### Mean nearest-neighbour distance and band gap for a set of sheets that contain sulfur

For 11 sheets that contain sulfur, the mean nearest-neighbour distance and band gap were calculated with GFN1-xTB, using tblite, and the results are collected in the following table.

```
crystal,mean nearest-neighbour distance (Å),band gap (eV)
NbW2S6,2.411,0.000
Ti3Se5S,2.417,0.000
TiNbMoS6,2.419,0.000
Nb2WMoS8,2.425,0.000
Nb2ReMoSeS7,2.425,0.000
WMo3Se2S6,2.454,1.461
Pt4Se5S3,2.465,1.080
Pt3TeSe2S3,2.484,1.155
WMo3Se6S2,2.488,1.503
Zr4SeS7,2.553,1.024
Zr3Se2S4,2.565,0.941
```

- In general, the band gap increases with the mean nearest-neighbour distance, although the correspondence is not strict.
- One departure concerns Zr3Se2S4 and WMo3Se2S6. With a mean nearest-neighbour distance of 2.565 Å, Zr3Se2S4 exceeds WMo3Se2S6 (2.454 Å), while its band gap, at 0.941 eV, is smaller than that of WMo3Se2S6, at 1.461 eV.
- Separating out the 4 crystals that contain niobium gives a mean band gap of 0.000 eV for this group and 1.023 eV for the others.